Density, formation energy and lattice parameter a of crystals of space group Im-3 that contain antimony

For 10 crystals of space group Im-3 that contain antimony, the density, formation energy and lattice parameter a were calculated with PBE in VASP 6.6.1, and the results are collected in the table.

| crystal | density (g/cm³) | formation energy (eV/atom) | a (Å) |
|---|---|---|---|
| CoSb3 | 7.45 | −0.185 | 9.111 |
| FeSb3 | 7.24 | −0.026 | 9.175 |
| CaFe4Sb12 | 7.37 | −0.158 | 9.196 |
| SrFe4Sb12 | 7.51 | −0.174 | 9.218 |
| BaFe4Sb12 | 7.65 | −0.188 | 9.248 |
| RhSb3 | 7.57 | −0.393 | 9.368 |
| LaRu4Sb12 | 8.05 | −0.348 | 9.385 |
| LaOs4Sb12 | 9.37 | −0.196 | 9.422 |
| EuOs4Sb12 | 9.41 | −0.151 | 9.427 |
| CaOs4Sb12 | 8.96 | −0.114 | 9.430 |

Of the crystals in the table, CaOs4Sb12 has the largest lattice parameter a at 9.430 Å, and CoSb3 has the smallest, at 9.111 Å. On the whole, the density and the lattice parameter a rise together: where the density is higher, the lattice parameter a is mostly larger too.

CoSb3 and FeSb3 go against this tendency. The density of CoSb3 is higher (7.45 g/cm³ against 7.24 g/cm³), while its lattice parameter a is smaller: 9.111 Å against 9.175 Å. Of the crystals listed, 3 contain osmium. Their mean lattice parameter a is 9.426 Å, while that of the others is 9.243 Å. A steady rise in lattice parameter a is seen in CaFe4Sb12 9.196 Å, SrFe4Sb12 9.218 Å, BaFe4Sb12 9.248 Å, where one element moves down its group and the rest stays unchanged.